The minimum direct gap, density and mean nearest-neighbour distance of crystals that contain oxygen

Calculations with PBE+D3, carried out in CP2K 2026.2, give the minimum direct gap, density and mean nearest-neighbour distance of the 15 crystals that contain oxygen listed below. As for the mean atomic mass, it follows from the formula rather than from the calculations.

| crystal | minimum direct gap (eV) | density (g/cm³) | mean atomic mass (u) | mean nearest-neighbour distance (Å) |
|---|---|---|---|---|
| SiO2 (P3_121) | 6.54 | 2.7 | 20.03 | 1.626 |
| AlClO (Pmmn) | 5.92 | 2.9 | 26.14 | 2.015 |
| SrCO3 (Pnma) | 4.46 | 3.7 | 29.53 | 1.565 |
| LiHO (P4/nmm) | 4.24 | 1.6 | 7.98 | 1.305 |
| CaO (rock salt) | 4.02 | 3.4 | 28.04 | 2.400 |
| Ca4B3SbO10 (Cm) | 3.42 | 3.4 | 26.36 | 1.674 |
| SrCaO2 (P-6m2) | 3.33 | 4.3 | 39.92 | 2.479 |
| In2Si2O7 (C2/m) | 2.64 | 4.9 | 36.16 | 1.730 |
| SrO (P6_3/mmc) | 2.64 | 4.2 | 51.81 | 2.471 |
| ZnSn3O4 (Amm2) | 2.01 | 5.6 | 60.69 | 2.135 |
| SnO2 (Fddd) | 1.80 | 3.6 | 50.24 | 1.943 |
| Sb4S3O3 (C2) | 1.74 | 4.7 | 63.12 | 2.219 |
| LaCuSeO (P4/nmm) | 1.59 | 6.8 | 74.36 | 2.451 |
| AlGaCu2O4 (P2/m) | 1.21 | 5.6 | 35.97 | 1.904 |
| GeO2 (rutile) | 1.06 | 5.9 | 34.88 | 1.905 |

With 2.479 Å, SrCaO2 shows the largest mean nearest-neighbour distance of the set, whereas LiHO, at 1.305 Å, shows the smallest mean nearest-neighbour distance. In most cases, a crystal with a larger mean nearest-neighbour distance also has a higher mean atomic mass.

AlClO and In2Si2O7 run against this tendency: the mean nearest-neighbour distance of AlClO is larger (2.015 Å against 1.730 Å), yet its mean atomic mass is lower (26.14 u against 36.16 u). Further, the mean atomic mass of CaO (28.04 u) is lower than that of SnO2 (50.24 u), even though CaO has the larger mean nearest-neighbour distance of the two, with 2.400 Å against 1.943 Å. SrCaO2 and LaCuSeO have nearly the same mean nearest-neighbour distance, 2.479 Å and 2.451 Å, but clearly different mean atomic mass, 39.92 u and 74.36 u.